## Crystals of space group I-42d: density, mean nearest-neighbour distance and formation energy

The table below lists the density, mean nearest-neighbour distance and formation energy of 8 crystals of space group I-42d, calculated at the HSE06 level with the unnamed plane-wave code. The mean atomic mass is not a calculated result: it follows directly from the chemical formula.

| crystal | density (g/cm³) | mean atomic mass (u) | mean nearest-neighbour distance (Å) | formation energy (eV/atom) |
|---|---|---|---|---|
| SnPb3 | 9.9 | 185.08 | 3.115 | 0.13 |
| GeSn3 | 7.1 | 107.19 | 2.888 | 0.18 |
| SiSn3 | 6.5 | 96.05 | 2.828 | 0.27 |
| ZnSnSb2 | 5.6 | 106.90 | 2.703 | -0.13 |
| ZnSnP2 | 4.5 | 61.51 | 2.428 | -0.26 |
| SiSnP2 | 4.1 | 52.19 | 2.400 | 0.07 |
| CuSiP2 | 3.6 | 38.39 | 2.261 | -0.10 |
| ZnSiP2 | 3.4 | 38.85 | 2.285 | -0.39 |

There is a general tendency for the density to be higher where the formation energy is higher. SiSn3 and SnPb3 are an exception: the formation energy of SiSn3 is higher (0.27 eV/atom against 0.13 eV/atom), but its density of 6.5 g/cm³ is lower than that of SnPb3 (9.9 g/cm³). For the 3 entries that contain zinc, the mean formation energy is -0.26 eV/atom. The remaining entries have a mean of 0.11 eV/atom. At the top of the range for formation energy is SiSn3, with 0.27 eV/atom. At the bottom is ZnSiP2, with -0.39 eV/atom.